Table of minimum direct gaps for crystals of space group P4/nmm

With PBEsol in GPAW, the minimum direct gaps were calculated for 6 crystals of space group P4/nmm, and the table collects the results. The crystal structures had been relaxed beforehand with PBE. The mean atomic mass comes from the formula, not from the calculations.

| crystal | mean atomic mass (u) | minimum direct gap (eV) |
|---|---|---|
| CuBiSeO | 92 | 0.2 |
| WO3 | 58 | 0.5 |
| GaInN2 | 53 | 0.8 |
| NbPO5 | 29 | 3.4 |
| LiMgP | 21 | 1.7 |
| LiBeP | 16 | 1.5 |

As a tendency, crystals whose mean atomic mass is higher have a smaller minimum direct gap. An exception is NbPO5: its mean atomic mass is higher than that of LiBeP (29 u against 16 u), yet its minimum direct gap is larger (3.4 eV against 1.5 eV). The mean minimum direct gap is 2.2 eV for the 3 crystals that contain phosphorus and 0.5 eV for all others.